The work function and density of states near the Fermi level of 8 films with (110) faces are tabulated below. I obtained them from calculations with r2SCAN, carried out in VASP. Before these calculations, all structures had been relaxed with PBEsol.

| crystal | crystal structure | film | work function (eV) | DOS within 0.2 eV of the Fermi level (states/eV per atom) |
|---|---|---|---|---|
| CoNiPt(110) | I4mm | 3.7 Å | 5.120 | 1.0 |
| TaNbC2(110) | P4/mmm | 8.9 Å | 3.488 | 0.3 |
| TiAlCoNi(110) | P4mm | 4.1 Å | 4.576 | 0.7 |
| CoNiSiGe(110) | Pmm2 | 6.7 Å | 4.772 | 0.7 |
| AlNi2Cu(110) | Pmm2 | 6.2 Å | 4.877 | 0.7 |
| NiMo(110) | – | 11 Å, Ni at the surface | 4.274 | 0.9 |
| IrRu(110) | P4/mmm | 5.7 Å | 5.184 | 1.4 |
| LiBi(110) | P4/mmm | 9.4 Å | 3.719 | 0.5 |

- IrRu(110) has the highest density of states near the Fermi level in the table, at 1.4 states/eV per atom, and TaNbC2(110) the lowest density of states near the Fermi level, at 0.3 states/eV per atom.
- In general, a larger work function goes with a higher density of states near the Fermi level in this set, with some exceptions.
- Not every crystal fits. Compared with NiMo(110), CoNiSiGe(110) has a larger work function (4.772 eV versus 4.274 eV) but a lower density of states near the Fermi level (0.7 states/eV per atom versus 0.9 states/eV per atom).